Computed values for crystals that contain phosphorus: density and volume per atom

Calculations with PBEsol in the unnamed plane-wave code give the density and volume per atom of the 8 crystals that contain phosphorus listed in the table below. One column stands apart: the mean atomic mass is fixed by the formula and is not a result of the calculations.

```
crystal	structure	mean atomic mass (u)	density (g/cm³)	volume per atom (Å³)
Mo3AsP2	P-62c	70.8	8.000	14.693
Ba2SbPO6	Fm-3m	52.3	6.680	13.011
Be2Pb2As3P	R3m	86.0	6.343	22.519
Ta2NbPSe10	Pmm2	91.1	6.023	25.116
Ga3BiP2	P3m1	80.0	5.629	23.606
In2CuPSe2	I-4m2	80.4	5.439	24.529
In3AsP2	P-4m2	80.2	5.069	26.282
Al5InP6	Pmm2	36.3	2.845	21.188
```

As a broad tendency, the crystals with the higher mean atomic mass are also those with the larger volume per atom, but the tendency admits exceptions. Compare Be2Pb2As3P with In3AsP2. The mean atomic mass is 86.0 u for Be2Pb2As3P and 80.2 u for In3AsP2, so that of Be2Pb2As3P is higher. Even so, the volume per atom of Be2Pb2As3P, 22.519 Å³, is smaller than that of In3AsP2, 26.282 Å³. The volume per atom spans a range from 13.011 Å³ for Ba2SbPO6 up to 26.282 Å³ for In3AsP2. It is useful to split the table. The 3 crystals that contain indium average 24.000 Å³ in volume per atom, while the others average 19.789 Å³.